**Table: net spin moment per atom outside the frozen 4f shells and volume per atom of crystals that contain iron**

This table holds the calculated net spin moment per atom outside the frozen 4f shells and volume per atom of 10 crystals that contain iron. The calculations were done in VASP at the PBE level. The column with the mean atomic mass needs no calculation, since the formula alone determines it.

```
crystal               net moment per atom, without frozen 4f (μB)  mean atomic mass (u)  volume per atom (Å³)
Tm2Fe17B3 (R-3m)                                            1.559                  60.0                  12.3
Tm2Y2Fe13B4 (Cmmm)                                          1.192                  61.2                  14.0
Er2Fe17C2 (C2/m)                                            1.689                  62.3                  12.5
PrFe3Ni (Pnma)                                              1.498                  73.4                  16.2
Nd2AlFe2 (Cmce)                                             0.000                  85.4                  20.8
Tb2FeSi2 (C2/m)                                             0.000                  86.0                  19.1
Er2Fe3Ge5 (Ibam)                                            0.000                  86.5                  16.1
Sm2AlFe (Pbcm)                                              0.000                  95.9                  22.7
Ho2In12Fe7Ag4 (Cmmm)                                        0.096                 101.2                  20.7
Ho3Fe2Ni (P-3m1)                                            0.536                 110.9                  19.2
```

In most cases, the crystal with the larger net spin moment per atom outside the frozen 4f shells has the smaller volume per atom. This does not hold for Ho3Fe2Ni and Er2Fe3Ge5. The net spin moment per atom outside the frozen 4f shells of Ho3Fe2Ni is larger (0.536 μB against 0.000 μB), but its volume per atom of 19.2 Å³ is larger than the 16.1 Å³ of Er2Fe3Ge5.